## Crystals that contain iron: net spin moment per atom and volume per atom

For 13 crystals that contain iron, the net spin moment per atom and volume per atom were calculated with PBE+U in VASP and collected in the table below.

```
crystal      structure  net moment per atom (μB)  volume per atom (Å³)
Sr3FeRuO6         R-3c                     0.545                 13.89
MnGa3Fe2O9        Cmcm                     0.000                 10.89
FeRh2O4       I4_1/amd                     0.571                 11.65
TlFeGeO4         P2_13                     0.000                 19.40
Eu3Fe2C6        P6_3/m                     1.702                 13.87
Na2VFeF7          Ima2                     0.182                 13.77
NaFeRhF6        P4_2nm                     0.444                 13.15
Na4FeCu3F12       Amm2                     0.201                 13.46
Ba2GaFeO5         Ima2                     0.000                 15.10
NaFe2F7           Cmmm                     0.000                 12.72
FeBi3O6           P31c                     0.000                 15.91
BaCr2Fe2O8         R-3                     0.000                 13.43
Li4FeNi3O8        R-3m                     0.500                  8.89
```

The volume per atom and the net spin moment per atom showed no evident connection among these crystals. Sr3FeRuO6 and Eu3Fe2C6 had nearly the same volume per atom, 13.89 Å³ and 13.87 Å³, but clearly different values of net spin moment per atom, 0.545 μB and 1.702 μB.